The following values of electron affinity, minimum direct gap and ionisation energy were computed for 12 films with (11-20) faces that contain phosphorus. All calculations were performed with r2SCAN in VASP. The crystal structures had been relaxed with PBE before these calculations were made.

```
crystal           crystal structure   film  electron affinity (eV)  minimum direct gap (eV)  ionisation energy (eV)
SrCuP(11-20)               P6_3/mmc  4.1 Å                     2.3                    1.132                    3.40
In2AsP(11-20)                   R3m  8.6 Å                     4.0                    1.302                    5.32
Ga5As4P(11-20)                  R3m  6.0 Å                     4.7                    0.880                    5.33
AlIn4As4P(11-20)                R3m  8.6 Å                     4.0                    1.354                    5.33
Ga5As3P2(11-20)                 R3m  8.0 Å                     4.0                    1.791                    5.36
In5As2P3(11-20)                 R3m  4.3 Å                     3.5                    2.023                    5.51
AlGa2B2P5(11-20)                R3m  7.2 Å                     4.4                    1.362                    5.54
Al5As4P(11-20)                  R3m  8.0 Å                     4.2                    1.768                    5.73
AlInP2(11-20)                   R3m  8.1 Å                     4.0                    2.087                    5.79
Al2Ga3P5(11-20)                 R3m  7.8 Å                     4.2                    1.933                    5.81
Al2AsP(11-20)                  P3m1  6.0 Å                     4.4                    1.689                    5.81
AlB2P3(11-20)                  P3m1  3.4 Å                     4.1                    1.806                    5.86
```

As a rule, though not without exceptions, the minimum direct gap is larger for those crystals whose ionisation energy is higher. An exception to this is found in Al2AsP(11-20) and In5As2P3(11-20). The ionisation energy of Al2AsP(11-20) is higher (5.81 eV against 5.51 eV), yet its minimum direct gap is smaller, at 1.689 eV compared with 2.023 eV. Another case of this kind is found when AlB2P3(11-20) is compared with AlInP2(11-20). The higher ionisation energy belongs to AlB2P3(11-20) (5.86 eV versus 5.79 eV), but a minimum direct gap of 1.806 eV is obtained for it, which is smaller than the 2.087 eV of AlInP2(11-20).